# Computed effective hole mass, density, mean nearest-neighbour distance and formation energy of crystals that contain magnesium

Each row holds one of 16 crystals that contain magnesium. The columns give the effective hole mass, density, mean nearest-neighbour distance and formation energy, calculated with PBEsol in GPAW 26.7.0.

| crystal | structure | hole mass (mₑ) | density (g/cm³) | mean nearest-neighbour distance (Å) | formation energy (eV/atom) |
|---|---|---|---|---|---|
| MgTi2CdO6 | R3 | 1.9 | 5.1 | 1.92 | −2.64 |
| MgTiTa2O8 | P2 | 2.0 | 7.1 | 1.93 | −2.95 |
| Mg2ZnCdO4 | Pm | 1.0 | 4.7 | 1.99 | −1.93 |
| MgCdSnO3 | Pmm2 | 1.4 | 4.9 | 2.02 | −1.50 |
| MgCuHBr2 | P2/m | 1.1 | 4.3 | 2.25 | −0.52 |
| Mg2AlCuS4 | I-42m | 1.1 | 2.7 | 2.32 | −1.12 |
| MgSiAs2 | I-42d | 0.2 | 3.6 | 2.43 | −0.28 |
| Mg2SiSnAs4 | I-4 | 0.2 | 4.0 | 2.46 | −0.28 |
| Mg2Cd2TeS3 | P3m1 | 0.3 | 4.0 | 2.52 | −0.91 |
| Mg2Cd4Se3S3 | P3m1 | 0.4 | 4.5 | 2.53 | −0.83 |
| Mg4As2Te | P-6m2 | 0.5 | 3.0 | 2.58 | −0.42 |
| MgS | rock salt | 0.5 | 2.7 | 2.59 | −1.50 |
| MgCd3Te2SeS | Pmm2 | 0.5 | 5.1 | 2.62 | −0.62 |
| MgZn5Te6 | R3 | 0.3 | 5.4 | 2.64 | −0.46 |
| Mg4IBr7 | Cm | 1.0 | 4.0 | 2.65 | −1.55 |
| MgZnHg2Te4 | Pmm2 | 0.1 | 6.4 | 2.74 | −0.38 |

The formation energy mostly falls as the effective hole mass rises. Crystals with a larger effective hole mass usually show a lower formation energy. Against the trend, the formation energy of MgCuHBr2 is higher than that of MgS, at −0.52 eV/atom against −1.50 eV/atom. This holds although the effective hole mass of MgCuHBr2 is larger, at 1.1 mₑ against 0.5 mₑ. The comparison of Mg4As2Te with Mg2Cd2TeS3 gives another counterexample. For effective hole mass, the values are 0.5 mₑ for Mg4As2Te and 0.3 mₑ for Mg2Cd2TeS3, so the effective hole mass of Mg4As2Te is larger. For formation energy, the values are −0.42 eV/atom for Mg4As2Te and −0.91 eV/atom for Mg2Cd2TeS3, so the formation energy of Mg4As2Te is higher. A mean effective hole mass of 1.6 mₑ holds for the 4 crystals that contain oxygen. The remaining crystals give a mean of 0.5 mₑ. The largest value of the effective hole mass is 2.0 mₑ, for MgTiTa2O8. The smallest is 0.1 mₑ, for MgZnHg2Te4.